**The electron affinity, band gap, mean nearest-neighbour distance and ionisation energy of single layers**

For this report I calculated the electron affinity, band gap, mean nearest-neighbour distance and ionisation energy of 9 single layers, using PBE+D3 in VASP, and the results are gathered in the table below.

\begin{tabular}{lrrrr}
\hline
crystal & electron affinity (eV) & band gap (eV) & mean nearest-neighbour distance (Å) & ionisation energy (eV) \\
\hline
Bi2Se3 & 5.07 & 0.91 & 2.91 & 5.98 \\
CdF2 & 5.00 & 3.83 & 2.29 & 8.83 \\
As2Se3 & 4.67 & 0.68 & 2.67 & 5.35 \\
Bi2Te3 & 4.45 & 1.02 & 3.11 & 5.46 \\
Cu2Te4BrCl & 4.23 & 0.85 & 2.46 & 5.08 \\
CuTe2Br & 4.22 & 0.87 & 2.51 & 5.09 \\
CuTe2Cl & 4.22 & 0.83 & 2.44 & 5.05 \\
P & 4.15 & 0.87 & 2.22 & 5.02 \\
MgAl2S4 & 3.19 & 2.18 & 2.26 & 5.37 \\
\hline
\end{tabular}

In most cases a larger electron affinity goes with a higher ionisation energy. Cu2Te4BrCl goes against this. Its electron affinity is larger than that of MgAl2S4 (4.23 eV against 3.19 eV), yet its ionisation energy is lower (5.08 eV against 5.37 eV).